The following table gives the density of states near the Fermi level and change in volume per atom for 10 bismuth-doped crystals. The values are results of rVV10 calculations run in the unnamed code.

<table>
<tr><th>crystal</th><th>crystal structure</th><th>defect</th><th>DOS within 0.4 eV of the Fermi level (states/eV per atom)</th><th>change in volume (%)</th></tr>
<tr><td>ZrSe3</td><td>P2_1/m</td><td>Bi-doped, cell of 32 atoms</td><td>0.25</td><td>−0.629</td></tr>
<tr><td>HfWTe2S2</td><td>P3m1</td><td>Bi-doped, cell of 24 atoms</td><td>0.57</td><td>0.751</td></tr>
<tr><td>TaSe2</td><td>P-6m2</td><td>Bi-doped, cell of 36 atoms</td><td>0.71</td><td>0.895</td></tr>
<tr><td>Sn3Te4</td><td>R-3m</td><td>Bi-doped, cell of 28 atoms</td><td>0.54</td><td>0.962</td></tr>
<tr><td>In3Te4</td><td>R-3m</td><td>Bi-doped, cell of 28 atoms</td><td>0.35</td><td>1.194</td></tr>
<tr><td>ZrTiSe4</td><td>P2/m</td><td>Bi-doped, cell of 24 atoms</td><td>0.43</td><td>1.235</td></tr>
<tr><td>PdSe2</td><td>Pa-3</td><td>Bi-doped, cell of 24 atoms</td><td>0.56</td><td>1.641</td></tr>
<tr><td>MgSiTe3</td><td>R3m</td><td>Bi-doped, cell of 35 atoms</td><td>0.60</td><td>1.985</td></tr>
<tr><td>TiTe2</td><td>CdI2 type</td><td>Bi-doped, cell of 27 atoms</td><td>0.55</td><td>4.307</td></tr>
<tr><td>NiSi2</td><td>fluorite</td><td>Bi-doped, cell of 48 atoms</td><td>0.38</td><td>5.698</td></tr>
</table>

Of all crystals listed, Bi-doped NiSi2 shows the largest change in volume per atom (5.698 %). At the other end of the range stands Bi-doped ZrSe3, with −0.629 %. Within this set, the change in volume per atom shows no evident dependence on the density of states near the Fermi level.